Crystals that contain hafnium: Young's modulus and density

The table lists the Young's modulus and density of 12 crystals that contain hafnium. All values were calculated with PET-OMat-S in UPET.

| crystal | Young's modulus (GPa) | density (g/cm³) |
|---|---|---|
| HfTaVC3 (P-3m1) | 452 | 11.34 |
| ZrHf2CN2 (C2) | 375 | 11.13 |
| ZrHf2MoC4 (C2/m) | 430 | 10.24 |
| HfTi2TaN4 (P2/m) | 348 | 10.15 |
| ZrHfW2Si4 (Pm) | 230 | 9.86 |
| Zr2HfCN2 (P-3m1) | 366 | 9.00 |
| HfTiCuSb3 (Pmm2) | 114 | 8.69 |
| HfTiSiGe (Pm) | 192 | 8.11 |
| HfSn3C4 (P-43m) | 159 | 7.34 |
| HfMnNi2O6 (R3) | 205 | 6.96 |
| Zr7HfS4 (Cm) | 128 | 6.46 |
| HfIn2GeO7 (Cm) | 105 | 6.15 |

Crystals with a higher density mostly have a higher Young's modulus as well. Compare HfTiCuSb3 with HfMnNi2O6. HfTiCuSb3 has the higher density of the two, 8.69 g/cm³ against 6.96 g/cm³. Its Young's modulus is still lower, 114 GPa against 205 GPa. This pair is an exception.